# Maximum atomic spin moment and Fermi velocity of crystals of space group Pmmm

Each row is one of 10 crystals of space group Pmmm, with its maximum atomic spin moment and Fermi velocity as calculated with WC in SIESTA 5.4.2. Just so it's clear where the structures come from, they had been relaxed with PBE beforehand, not with the method used for these values.

```
crystal	max. spin moment of an atom (μB)	mean Fermi velocity (×10⁵ m/s)
FeCoNiRe	0.8	2.3
FeNi2Pt	2.9	2.7
Co2PdPt	1.9	2.8
FeCoNiPd	2.9	3.3
MnNi3	3.3	2.1
MnRu3	2.1	3.9
Fe2NiPt	2.8	4.1
MnNi2Pt	3.4	2.3
CoNi2Pt	1.8	2.6
FeNiPdPt	3.2	3.1
```

If we look down the Fermi velocity column, Fe2NiPt has the highest Fermi velocity, 4.1 ×10⁵ m/s, while MnNi3 has the lowest Fermi velocity, 2.1 ×10⁵ m/s. Sorting these crystals by Fermi velocity tells us nothing clear about their maximum atomic spin moment.